## Shear modulus, volume per atom and bulk modulus across a set of crystals that contain copper

SevenNet was used with SevenNet-0 to calculate shear modulus, volume per atom and bulk modulus. The calculations cover 11 crystals that contain copper. The table below gives the results. Some of the crystals listed exist only on paper. These calculations cannot show whether all of them can be made.

| crystal | structure | shear modulus (GPa) | volume per atom (Å³) | bulk modulus (GPa) |
|---|---|---|---|---|
| Cu2IrOsO6 | R-3 | 32.91 | 10.68 | 211.8 |
| LaMnCuIr2As12 | P-1 | 29.01 | 18.60 | 109.2 |
| HfTiCu3 | P4mm | 27.31 | 14.90 | 136.0 |
| CoCuAu2 | C2/m | 17.53 | 15.21 | 138.3 |
| ZnCu | CsCl type | 13.89 | 12.98 | 116.1 |
| In2CuAg4Au | Pmm2 | 11.86 | 18.25 | 88.8 |
| InNiCuSb | Pm | 11.55 | 17.56 | 89.6 |
| FeCu2SiTe4 | Fmm2 | 10.65 | 26.87 | 49.3 |
| Rb2Cu3S4 | Fmmm | 7.46 | 24.04 | 22.9 |
| Rb3CuO2 | R-3c | 5.10 | 24.44 | 23.3 |
| BeCu3Te4 | P-43m | 3.32 | 24.72 | 59.0 |

Of all crystals in the table, Cu2IrOsO6 has the highest shear modulus, with 32.91 GPa. BeCu3Te4 has the lowest, with 3.32 GPa. Sorting by shear modulus gives a rough picture of the bulk modulus. Crystals with a higher shear modulus mostly also have a higher bulk modulus. LaMnCuIr2As12 and CoCuAu2 are an example of an exception. Although the shear modulus of LaMnCuIr2As12 is higher, at 29.01 GPa against 17.53 GPa, its bulk modulus is lower, at 109.2 GPa against 138.3 GPa.